## Computed maximum atomic spin moment and Fermi velocity in crystals of two elements

For 9 crystals of two elements, we collect here the maximum atomic spin moment and Fermi velocity as obtained from AM05 calculations carried out in VASP. All calculations start from crystal structures that were first relaxed with PBE. The mean atomic mass listed in the table follows from the formula alone and was not computed.

```
crystal,max. spin moment of an atom (μB),mean atomic mass (u),mean Fermi velocity (×10⁵ m/s)
Ni2Pd (Immm),0.748,74.6,2.3
NiPd (C2/m),0.811,82.6,2.2
NiPd (R-3m),0.820,82.6,2.7
Co2Ru (CdI2 type),1.499,73.0,3.1
CoPd (R-3m),1.907,82.7,3.3
Fe3Pd (Cu3Au type),2.732,68.5,2.8
FeCo (CsCl type),2.768,57.4,3.8
CrSb (NiAs type),2.779,86.9,4.6
MnPd (R-3m),3.773,80.7,4.8
```

A higher Fermi velocity generally goes along with a larger maximum atomic spin moment in this set. An example of an exception is provided by Ni2Pd and NiPd (C2/m). The Fermi velocity is higher for Ni2Pd (2.3 ×10⁵ m/s) than for NiPd (C2/m) (2.2 ×10⁵ m/s), but the maximum atomic spin moment is smaller for Ni2Pd, at 0.748 μB against 0.811 μB. Averaged over the 3 crystals that contain nickel, the maximum atomic spin moment is 0.793 μB, while the remaining crystals average 2.576 μB.